Crystals of three elements: effective electron mass and elastic constant C13

Calculations with PBE in VASP 6.6.1 gave the effective electron mass and elastic constant C13 of 10 crystals of three elements, which are listed in the table.

| crystal | electron mass (mₑ) | C13 (GPa) |
|---|---|---|
| Ca2NF (P-3m1) | 0.36 | 8 |
| CsRbF2 (P4/mmm) | 0.46 | 12 |
| Mg4PBr5 (P-62m) | 0.26 | 13 |
| CsAgF2 (P4/mmm) | 0.46 | 18 |
| Sr2NF (R-3m) | 0.33 | 28 |
| GaBP2 (P3m1) | 0.32 | 35 |
| Hg2SnF6 (P-31m) | 0.36 | 48 |
| Mg2GeO4 (P-3m1) | 0.37 | 55 |
| YIn2N3 (P-3m1) | 0.11 | 80 |
| YAl4N5 (I4/m) | 0.41 | 126 |

In this set, the elastic constant C13 did not follow the effective electron mass in any clear way. The 5 crystals that contain fluorine averaged 0.39 mₑ in effective electron mass, while all other crystals averaged 0.29 mₑ.